For 17 crystals that contain copper I calculated the Debye temperature and volume per atom with r2SCAN, using the unnamed code, and the following table sets out the results. Unlike the other values, the mean atomic mass follows from the chemical formula and not from the calculations.

| crystal | mean atomic mass (u) | elastic Debye temperature (K) | volume per atom (Å³) |
|---|---|---|---|
| Cu2GeTe3 (Imm2) | 97.09 | 227.52 | 26.81 |
| Cu2SiTe3 (Imm2) | 89.66 | 246.06 | 26.03 |
| Ga2CuAgSe4 (I-4) | 78.34 | 243.05 | 23.32 |
| InCuSeS (Cc) | 72.35 | 258.52 | 22.82 |
| Cu4GeTe5 (R-3m) | 96.48 | 245.39 | 21.41 |
| Ga2CuPSeS (C222_1) | 57.50 | 358.84 | 20.18 |
| LaInCu2O4 (C2/m) | 55.60 | 290.23 | 15.90 |
| Al3Cu (C2/m) | 36.12 | 454.60 | 14.69 |
| Sr3Cu2PbO6 (P-1) | 57.76 | 379.46 | 14.62 |
| Ti2CuRu (P4/mmm) | 65.09 | 420.94 | 14.33 |
| CuAgRhIr (P3m1) | 116.64 | 323.35 | 14.26 |
| MgCu2 (P6/mmm) | 50.47 | 359.95 | 14.04 |
| Al2CuRu (P4/mmm) | 54.64 | 527.06 | 13.12 |
| Al2CuRh (P4/mmm) | 55.10 | 473.35 | 13.09 |
| Cu4W (I4/m) | 87.60 | 255.35 | 12.40 |
| AlNiCu (P3m1) | 49.74 | 430.57 | 12.02 |
| Ni7Cu (Fm-3m) | 59.30 | 493.56 | 10.61 |

Where the Debye temperature is higher, the volume per atom is mostly smaller. Not every pair fits. For Al3Cu and Cu4W the Debye temperature is 454.60 K and 255.35 K, the volume per atom 14.69 Å³ and 12.40 Å³, so Al3Cu has the larger volume per atom in spite of its higher Debye temperature.